For 9 crystals of space group P4/mmm that contain niobium, the c-axis Drude plasma energy, product of resistivity and mean free path and volume per atom were calculated with PBEsol using VASP 6.6.1. The results are given in the table below.

```
crystal   c-axis Drude plasma energy (eV)  resistivity × mean free path (×10⁻¹⁶ Ω m²)  volume per atom (Å³)
NbAl3Ni2                             4.93                                       12.14                 13.23
NbZn                                 3.56                                        9.63                 15.51
TaNbRu2                              5.60                                        7.60                 15.57
NbMo3                                7.70                                        7.50                 15.80
TaNb2Ru3                             5.05                                        7.50                 15.51
Nb3W                                 8.29                                        5.08                 16.93
TaNb                                 7.50                                        4.72                 17.56
TiNb3                                6.76                                        4.57                 17.16
TaNb3                                8.83                                        4.20                 17.51
```

On the whole, the product of resistivity and mean free path and the volume per atom moved in opposite directions: crystals whose product of resistivity and mean free path was larger mostly had a smaller volume per atom. The trend was broken by TaNbRu2 and TaNb2Ru3: although the product of resistivity and mean free path was larger for TaNbRu2 (7.60 ×10⁻¹⁶ Ω m²) than for TaNb2Ru3 (7.50 ×10⁻¹⁶ Ω m²), the volume per atom of TaNbRu2 was larger, at 15.57 Å³ against 15.51 Å³. Of the crystals in the table, TaNb had the largest volume per atom (17.56 Å³) and NbAl3Ni2 the smallest volume per atom (13.23 Å³).